**Computed layer spacing, energy above the bulk and mean nearest-neighbour distance of selected sheets that contain sulfur**

We calculated the layer spacing, energy above the bulk and mean nearest-neighbour distance of 11 sheets that contain sulfur with MACE-MPA-0+D3(BJ), using MACE. The results are summarized in the table.

| crystal | form | layer spacing (Å) | energy above the bulk (J/m²) | mean nearest-neighbour distance (Å) |
|---|---|---|---|---|
| W2SeS3 | 3 layers | 6.2252 | 0.531 | 2.43 |
| WTeS | 4 layers | 6.6534 | 0.711 | 2.53 |
| HfSn3S8 | 3 layers | 5.6909 | 0.406 | 2.56 |
| HfSeS | 2 layers | 5.8901 | 0.450 | 2.57 |
| W2Se3S | 2 layers | 6.4756 | 0.519 | 2.48 |
| Sn2SeS3 | 3 layers | 5.7495 | 0.362 | 2.60 |
| Bi2Sb2Te4SeS | 2 layers | 9.7472 | 0.444 | 2.94 |
| W3Se2S4 | 2 layers | 6.3631 | 0.521 | 2.43 |
| Bi2S2O | 2 layers | 13.6993 | 0.833 | 2.50 |
| ZrHf2Se4S2 | 2 layers | 5.9504 | 0.445 | 2.60 |
| Cu2Bi2SeSO2 | 3 layers | 8.5261 | 2.303 | 2.35 |

At 2.303 J/m², the energy above the bulk of Cu2Bi2SeSO2 is the highest in the set. At the other end is Sn2SeS3, with 0.362 J/m². In most cases, a crystal whose energy above the bulk is higher has a smaller mean nearest-neighbour distance.

For Bi2S2O and W3Se2S4, the relation is reversed. The energy above the bulk of Bi2S2O is higher (0.833 J/m² against 0.521 J/m²), but its mean nearest-neighbour distance is larger (2.50 Å against 2.43 Å). Taking only the 3 crystals that contain bismuth, the energy above the bulk averages 1.193 J/m². The remaining crystals average 0.493 J/m².